### Results for point defects in crystals that contain selenium: change in volume per atom and distance to the site's neighbours

Below are change in volume per atom and distance to the site's neighbours for 10 point defects in crystals that contain selenium. All numbers come from our own PET-MAD-S 1.6 calculations in UPET 0.3.1.

```
crystal      crystal structure                      defect  change in volume (%)  mean distance to neighbours (Å)
PdTeSe                    P3m1                       25% P                 -2.10                            2.517
InCuSe2                  I-42d                      25% Si                 -3.46                            2.366
InCuSeS                    R3m  Pb-doped, cell of 28 atoms                  1.77                            2.861
ZnCd2Hg3Se6                 Cm                    16.7% Cl                  6.20                            3.033
AlGa2InSe6                  R3  Zn-doped, cell of 30 atoms                 -0.18                            2.616
Cd2SnSe2S                 P3m1                      25% Ga                 -1.74                            2.763
HgSe               zinc blende  Al-doped, cell of 32 atoms                 -1.47                            2.441
CdSe               zinc blende  Te-doped, cell of 32 atoms                  1.30                            2.796
MgAl2Se2S2              I4_1md                    12.5% Cl                  0.95                            2.691
Pb2SeS                    Pmmn  As-doped, cell of 32 atoms                 -0.34                            2.998
```

The change in volume per atom is largest for ZnCd2Hg3Se6 with 16.7% Cl (6.20 %) and smallest for InCuSe2 with 25% Si (-3.46 %). The table shows the distance to the site's neighbours mostly following the change in volume per atom: larger change in volume per atom, larger distance to the site's neighbours. Zn-doped AlGa2InSe6 and Cd2SnSe2S with 25% Ga do not fit the tendency. With the larger change in volume per atom (-0.18 % against -1.74 %), Zn-doped AlGa2InSe6 still has the smaller distance to the site's neighbours (2.616 Å against 2.763 Å).